The following 6 sheets that contain selenium were calculated with PBE+D3(BJ) in Quantum ESPRESSO, and the table gives their effective hole mass, mean nearest-neighbour distance and effective electron mass.

| crystal | form | hole mass (mₑ) | mean nearest-neighbour distance (Å) | electron mass (mₑ) |
|---|---|---|---|---|
| Bi2TeSe2 | 2 layers | 0.291 | 2.9429 | 0.09 |
| BiSbTe2Se | single layer | 0.250 | 3.0086 | 0.10 |
| Bi2Se3 | single layer | 0.699 | 2.9007 | 0.11 |
| In2TeSe | 2 layers | 1.646 | 2.7527 | 0.14 |
| InSe | single layer | 3.601 | 2.6691 | 0.18 |
| In2SeS | single layer | 3.763 | 2.5971 | 0.21 |

The largest effective electron mass in the table belongs to In2SeS (0.21 mₑ), the smallest to Bi2TeSe2 (0.09 mₑ). Crystals with a larger mean nearest-neighbour distance tend to have a smaller effective electron mass, though not in every case. The tendency does not hold for BiSbTe2Se compared with Bi2TeSe2. With a larger mean nearest-neighbour distance (3.0086 Å, against 2.9429 Å for Bi2TeSe2), BiSbTe2Se has a larger effective electron mass, 0.10 mₑ against 0.09 mₑ. Splitting the table by whether the crystals contain indium gives mean effective electron masses of 0.18 mₑ for those 3 crystals and 0.10 mₑ for the others.